**Results for point defects in crystals that contain fluorine: distance to the site's neighbours and maximum atomic spin moment**

For 8 point defects in crystals that contain fluorine, distance to the site's neighbours and maximum atomic spin moment were calculated with PBE in GPAW 26.7.0. The table sums up what came out.

| crystal | crystal structure | defect | mean distance to neighbours (Å) | max. spin moment of an atom (μB) |
|---|---|---|---|---|
| PbClF | P6_3/mmc | 12.5% O | 2.44 | 0.5 |
| NaYF4 | R-3m | Ti-doped, cell of 24 atoms | 2.17 | 0.8 |
| PbIF | – | Bi-doped, sheet, cell of 24 atoms | 3.09 | 0.3 |
| CaF2 | fluorite | Ag-doped, cell of 24 atoms | 2.41 | 0.6 |
| VF3 | R-3c | 12.5% Hf | 2.01 | 2.0 |
| SrCaF4 | P4/mmm | Bi-doped, cell of 24 atoms | 2.59 | 0.3 |
| BeF2 | P3_121 | Ga-doped, cell of 27 atoms | 1.99 | 0.4 |
| BaF2 | fluorite | 12.5% Cs | 2.94 | 0.1 |

Sorting by distance to the site's neighbours mostly sorts by maximum atomic spin moment in reverse: crystals with a larger distance to the site's neighbours generally show a smaller maximum atomic spin moment. The trend breaks for Ti-doped NaYF4 and Ga-doped BeF2. With 2.17 Å against 1.99 Å, the distance to the site's neighbours of Ti-doped NaYF4 is larger, while its maximum atomic spin moment of 0.8 μB is larger than the 0.4 μB of Ga-doped BeF2.